Manganese-doped crystals that contain nitrogen: computed distance to the site's neighbours and substitution energy

For 15 manganese-doped crystals that contain nitrogen, the distance to the site's neighbours and substitution energy were calculated with MACE-MPA-0 using MACE. The values are given below.

```
crystal    crystal structure                                                                defect  mean distance to neighbours (Å)  substitution energy (eV)
ZrWN2                  P-6m2                                            Mn-doped, cell of 32 atoms                           2.3015                    -1.605
ZrTiN2                P4/mmm                                            Mn-doped, cell of 32 atoms                           2.2827                     2.828
Ti3NbCN3                 R3m                                            Mn-doped, cell of 32 atoms                           2.1741                     3.245
TiMo3N4                P-6m2                                            Mn-doped, cell of 32 atoms                           2.1568                     0.451
Sc3InN4                 Pmm2     Mn-doped, +2% biaxial strain in the (001) plane, cell of 32 atoms                           2.1471                     3.708
Sc2AlInN4               P2/m   Mn-doped, −0.5% biaxial strain in the (001) plane, cell of 32 atoms                           2.1086                     3.300
TiCrN2                P4/mmm                                            Mn-doped, cell of 32 atoms                           2.1048                     0.281
CrWMo2N4               P-3m1                                            Mn-doped, cell of 32 atoms                           2.0991                    -0.036
GaN                 wurtzite  Mn-doped, +4.5% biaxial strain in the (0001) plane, cell of 36 atoms                           2.0749                     1.066
CrMo3N4                P-6m2                                            Mn-doped, cell of 32 atoms                           2.0711                     0.356
NbCrN                 P4/nmm                                            Mn-doped, cell of 24 atoms                           2.0573                     0.241
Ga3AlN4                   Pm                                            Mn-doped, cell of 32 atoms                           2.0202                     3.277
GaAlN2                  P3m1                                            Mn-doped, cell of 48 atoms                           2.0147                     3.217
V2N3                   P-3m1                                            Mn-doped, cell of 35 atoms                           1.9925                     1.754
VFe2N3                  P3m1                                            Mn-doped, cell of 24 atoms                           1.8468                     1.150
```

When distance to the site's neighbours is compared with substitution energy, no clear pattern is found for these crystals. Of all entries, Mn-doped Sc3InN4 has the highest substitution energy, at 3.708 eV, while Mn-doped ZrWN2 has the lowest substitution energy, at -1.605 eV. Of the crystals listed, 3 contain aluminium. Their mean substitution energy is 3.265 eV, against 1.120 eV for the remainder.

The energies given are for neutral defects, where atoms are exchanged with the pure elements.